Calculated values of density and volume per atom are given below for 12 crystals of space group C2/m that contain tungsten. All calculations used PBE and were run in SIESTA.

| crystal | density (g/cm³) | volume per atom (Å³) |
|---|---|---|
| Zr2Nb2ReW | 10.63 | 19.230 |
| WAs2 | 10.47 | 17.637 |
| Ca2WN2 | 5.79 | 16.748 |
| TaW6 | 18.56 | 16.413 |
| W6Mo | 17.63 | 16.136 |
| TiWSi4 | 6.79 | 14.020 |
| WMoSi4 | 7.90 | 13.737 |
| VWSi4 | 7.19 | 13.352 |
| WN | 14.65 | 11.209 |
| ZrW5N6 | 13.53 | 11.194 |
| HfW5N6 | 14.68 | 11.140 |
| TiW5N6 | 13.48 | 10.788 |

The density ranges from 5.79 g/cm³ for Ca2WN2 to 18.56 g/cm³ for TaW6. Comparing volume per atom with density across the table shows no obvious pattern. The density follows from the mean atomic mass (in u) divided by the volume per atom (in Å³), multiplied by 1.6605 to convert to g/cm³. The density increases steadily down the group: TiW5N6 13.48 g/cm³, ZrW5N6 13.53 g/cm³, HfW5N6 14.68 g/cm³.